### Densities of states near the Fermi level of crystals of two elements

For 17 crystals of two elements, we calculated the densities of states near the Fermi level with PBEsol in GPAW, and the results are gathered in the table below. The crystal structures were not relaxed with the same method. That step had already been done with PBE. The mean atomic mass follows from the formula and does not depend on the calculations.

```
crystal,structure,mean atomic mass (u),DOS within 0.2 eV of the Fermi level (states/eV per atom)
TiAl4,C2/m,31,0.499
Rh3W,P6_3/mmc,123,0.772
Al3Cu2,P-3m1,42,0.281
Ba2Sb,I4/mmm,132,0.613
Ge3Pb,P6_3mc,106,0.174
AuSn4,Ccce,134,0.448
NiSi2,fluorite,38,0.305
Al2Cu,I4/mcm,39,0.347
NbO2,P4_2/mnm,42,0.519
Fe5Ni,P-6m2,56,1.371
Co3B,P-3m1,47,0.951
CuO,P4_2/mmc,40,0.559
TiMo2,I4/mmm,80,0.814
AlCo,CsCl type,43,0.455
TiSi2,Fddd,35,0.372
PtSn4,Ccce,134,0.343
Ta3Se4,C2/m,123,0.486
```

Knowing the mean atomic mass of a crystal here tells us little about its density of states near the Fermi level. For the density of states near the Fermi level, the two extremes are Fe5Ni, at 1.371 states/eV per atom, and Ge3Pb, at 0.174 states/eV per atom.